### Results for crystals of space group R-3m: volume per atom, minimum optical phonon frequency and density

This table gives the volume per atom, minimum optical phonon frequency and density for 15 crystals of space group R-3m. The values come from calculations with SevenNet-l3i5+D3(BJ), done in SevenNet 0.13.0. The mean atomic mass depends only on the formula, not on the calculations.

| crystal | mean atomic mass (u) | volume per atom (Å³) | min. optical phonon at Γ (cm⁻¹) | density (g/cm³) |
|---|---|---|---|---|
| LiN3 | 12.24 | 10.883 | 130.31 | 1.87 |
| Sc5Al3N8 | 26.11 | 10.050 | 78.33 | 4.31 |
| HfSi5N8 | 30.78 | 9.076 | 129.02 | 5.63 |
| YSc4N5 | 33.88 | 11.816 | 114.29 | 4.76 |
| RbNaI2O8 | 40.85 | 17.476 | 45.50 | 3.88 |
| Ge5SnN8 | 42.42 | 10.654 | 96.70 | 6.61 |
| SrZn3O4 | 43.47 | 11.381 | 75.61 | 6.34 |
| K2BrCl | 48.39 | 32.950 | 83.99 | 2.44 |
| Sr2NF | 52.06 | 18.718 | 89.79 | 4.62 |
| As | 74.92 | 21.289 | 170.29 | 5.84 |
| MgI2 | 92.70 | 33.864 | 58.21 | 4.55 |
| Sb2Te2Se | 115.54 | 29.602 | 42.74 | 6.48 |
| MnBi2Te2Se2 | 126.58 | 27.995 | 30.97 | 7.51 |
| Bi8Se9 | 140.15 | 28.898 | 15.16 | 8.05 |
| Bi2Te3 | 160.15 | 33.553 | 38.31 | 7.93 |

In most cases, a higher minimum optical phonon frequency goes with a lower mean atomic mass. The tendency fails for As and Sc5Al3N8. Of the two, As has the higher minimum optical phonon frequency, with 170.29 cm⁻¹ against 78.33 cm⁻¹. But the mean atomic mass of As is higher: 74.92 u against 26.11 u. The tendency also fails for Sr2NF and RbNaI2O8. Of the two, Sr2NF has the higher minimum optical phonon frequency, 89.79 cm⁻¹ against 45.50 cm⁻¹. Even so, its mean atomic mass of 52.06 u is higher than the value of 40.85 u for RbNaI2O8. At the top of the range in minimum optical phonon frequency stands As, with 170.29 cm⁻¹. At the bottom stands Bi8Se9, with 15.16 cm⁻¹.